Bulk moduli of crystals of space group Pm-3m

We calculated the bulk moduli of 19 crystals of space group Pm-3m with LDA, using the unnamed code, and the results are collected in the table. The column for mean atomic mass is determined by the formula alone, not by the calculations.

| crystal | bulk modulus (GPa) | mean atomic mass (u) |
|---|---|---|
| TiAl3 | 118 | 32 |
| Al3V | 130 | 33 |
| BeCo | 231 | 34 |
| Ti3AlN | 185 | 37 |
| Sc3Al | 72 | 40 |
| Ca3GeO | 71 | 42 |
| ZrAl3 | 114 | 43 |
| CuAl | 140 | 45 |
| ScCo3C | 253 | 47 |
| SrRuO3 | 210 | 47 |
| Cr3PdN | 305 | 55 |
| Co3InN | 247 | 61 |
| RuSi | 289 | 65 |
| BaTaO3 | 211 | 73 |
| NbRh3 | 301 | 100 |
| Pd3In | 192 | 109 |
| TaRu3 | 322 | 121 |
| HfRh3 | 264 | 122 |
| Pt3Ga | 266 | 164 |

If we compare the mean atomic mass with the bulk modulus, we find that the two rise together for the most part. The tendency does not always hold. For CuAl the mean atomic mass is 45 u, for BeCo it is 34 u. The bulk modulus of CuAl is 140 GPa, which is lower than the 231 GPa of BeCo. Pd3In and ScCo3C also fail to follow the pattern. The values 109 u and 47 u give Pd3In the higher mean atomic mass, but Pd3In reaches a bulk modulus of 192 GPa, which is lower than the 253 GPa of ScCo3C.